## Results for crystals of space group Fm-3m that contain platinum: transverse speed of sound, elastic constant C11 and volume per atom

For 9 crystals of space group Fm-3m that contain platinum, we calculated the transverse speed of sound, elastic constant C11 and volume per atom with PET-OMat-S, using UPET 0.3.1. The results are collected in the following table.

\begin{tabular}{lrrr}
\hline
crystal & transverse speed of sound (km/s) & C11 (GPa) & volume per atom (Å³) \\
\hline
FeNi6Pt & 2.9 & 262.4 & 11.616 \\
Au7Pt & 0.9 & 160.6 & 17.581 \\
LiPt7 & 1.9 & 273.1 & 15.108 \\
AgPt7 & 1.7 & 268.6 & 15.740 \\
MnNi6Pt & 2.9 & 269.9 & 11.744 \\
CuPt7 & 1.7 & 264.9 & 15.174 \\
Co7Pt & 2.9 & 245.9 & 11.610 \\
Rb2PtCl6 & 1.4 & 21.5 & 29.752 \\
CoNi6Pt & 2.9 & 278.9 & 11.511 \\
\hline
\end{tabular}

The volume per atom is largest for Rb2PtCl6 (29.752 Å³) and smallest for CoNi6Pt (11.511 Å³). The transverse speed of sound and the volume per atom tend to move in opposite directions: where the transverse speed of sound is higher, the volume per atom is usually smaller.

This does not hold for Rb2PtCl6 and Au7Pt. The transverse speed of sound of Rb2PtCl6 is higher (1.4 km/s against 0.9 km/s), but its volume per atom of 29.752 Å³ is larger than the 17.581 Å³ of Au7Pt. Splitting the table helps here: the 3 crystals that contain nickel have an average volume per atom of 11.624 Å³, the other crystals one of 17.494 Å³.